The elastic constant C44, minimum optical phonon frequency and maximum zone-centre phonon frequency without LO shift of 12 crystals of space group R-3m are collected here. Each value is the result of a calculation with PET-MAD-S 1.6+D3(BJ) in UPET.

| crystal | C44 (GPa) | min. optical phonon at Γ (cm⁻¹) | max. phonon at Γ, no LO shift (cm⁻¹) |
|---|---|---|---|
| Si3Ge3N8 | 187.69 | 231.26 | 945.51 |
| Sc2Al2InN5 | 149.54 | 108.22 | 736.63 |
| YSc2Al2N5 | 143.26 | 107.04 | 745.37 |
| V3Al3N8 | 121.87 | -173.16 | 845.59 |
| YSc2InN4 | 111.46 | 104.54 | 660.82 |
| NaYF4 | 32.73 | 116.51 | 461.87 |
| KSbS2 | 30.22 | 22.79 | 247.83 |
| RbYF4 | 28.82 | 74.16 | 462.12 |
| LiBiBr4 | 14.65 | 13.05 | 227.89 |
| PdPt3S8 | 13.42 | 114.21 | 353.08 |
| LiLaBr4 | 10.82 | -153.37 | 172.97 |
| CdPtCl6 | 4.64 | -44.80 | 341.82 |

At one end of the elastic constant C44 column stands Si3Ge3N8 with 187.69 GPa. At the other end stands CdPtCl6 with 4.64 GPa. In most pairs of crystals, the one with the higher elastic constant C44 also has the higher maximum zone-centre phonon frequency without LO shift.

Compare Sc2Al2InN5 with V3Al3N8. With 149.54 GPa against 121.87 GPa, Sc2Al2InN5 has the higher elastic constant C44. Its maximum zone-centre phonon frequency without LO shift, however, is lower, at 736.63 cm⁻¹ against 845.59 cm⁻¹. KSbS2 and PdPt3S8 form a further exception. For KSbS2 the elastic constant C44 is 30.22 GPa and for PdPt3S8 it is 13.42 GPa, so KSbS2 has the higher elastic constant C44. Even so, the maximum zone-centre phonon frequency without LO shift of KSbS2, 247.83 cm⁻¹, is lower than that of PdPt3S8, 353.08 cm⁻¹. The 5 crystals that contain nitrogen have a mean elastic constant C44 of 142.76 GPa. For the others, the mean is 19.33 GPa. Some frequencies in the table may be negative. These are imaginary frequencies, and they show that the structure would not stay in this form.